For 10 crystals that contain gallium, the table gives the density, volume per atom and formation energy as PBE+D3 calculations in SIESTA 5.4.2 yield them.

\begin{tabular}{lrrrr}
\hline
crystal & structure & density (g/cm³) & volume per atom (Å³) & formation energy (eV/atom) \\
\hline
AlGaIn2Sb4 & Cm & 5.15 & 32.8 & -0.132 \\
GaTe & P6\_3mc & 5.17 & 31.7 & -0.373 \\
Ga2In3Sb3As2 & R3m & 5.33 & 31.1 & -0.139 \\
Ga2InSb2P & P3m1 & 5.12 & 28.6 & -0.195 \\
Ga5InSb3As3 & Cm & 5.27 & 27.7 & -0.213 \\
Al2GaInSbAs5 & Cm & 4.68 & 26.1 & -0.217 \\
Al2GaIn2As5 & Cm & 4.71 & 25.7 & -0.374 \\
Al7GaP8 & R3m & 2.53 & 20.8 & -0.615 \\
Ga3In2N5 & C2 & 6.34 & 13.3 & -0.405 \\
Ga3InN4 & P-43m & 6.19 & 12.7 & -0.503 \\
\hline
\end{tabular}

The volume per atom ranges from 12.7 Å³ for Ga3InN4 to 32.8 Å³ for AlGaIn2Sb4. A larger volume per atom usually goes with a higher formation energy, although the trend is not strict. GaTe and Ga2InSb2P run against this trend: GaTe has the larger volume per atom (31.7 Å³ against 28.6 Å³), yet its formation energy is lower, -0.373 eV/atom against -0.195 eV/atom.